The surface energy and band gap of 10 films with (100) faces were calculated with r2SCAN. The program was GPAW. The results are in the table.

```
crystal          crystal structure    film  surface energy (J/m²)  band gap (eV)
Nb2CN(100)                    Imm2   8.9 Å                  2.814           0.00
Pb2SeS(100)                 P4/nmm   4.3 Å                  0.206           1.89
K5Br2Cl3(100)                 C2/m  19.9 Å                  0.354           4.43
Al4InSb4P(100)                 I-4  19.2 Å                  1.032           0.82
Cd2TeSe(100)                Pmn2_1   4.4 Å                  0.242           2.59
SrPd2As2(100)               I4/mmm   6.5 Å                  0.872           0.00
AlGa2Sb2As(100)               Imm2   6.4 Å                  0.673           0.21
SrCu2Sb2(100)               P4/nmm   6.8 Å                  0.637           0.00
AlCu3Pt4(100)               I4/mmm   7.9 Å                  1.949           0.00
Ti2SiGe(100)                Pmn2_1   9.2 Å                  1.736           0.00
```

- The band gap and the surface energy mostly move in opposite ways. A crystal with a larger band gap usually has a lower surface energy.
- Not every pair follows the trend. Take Al4InSb4P(100) and SrCu2Sb2(100), with a band gap of 0.82 eV and 0.00 eV. The surface energy values are 1.032 J/m² and 0.637 J/m². So the surface energy of Al4InSb4P(100) is higher, against the trend.
- Nb2CN(100) has the highest surface energy in the table, 2.814 J/m². The lowest surface energy belongs to Pb2SeS(100), with 0.206 J/m².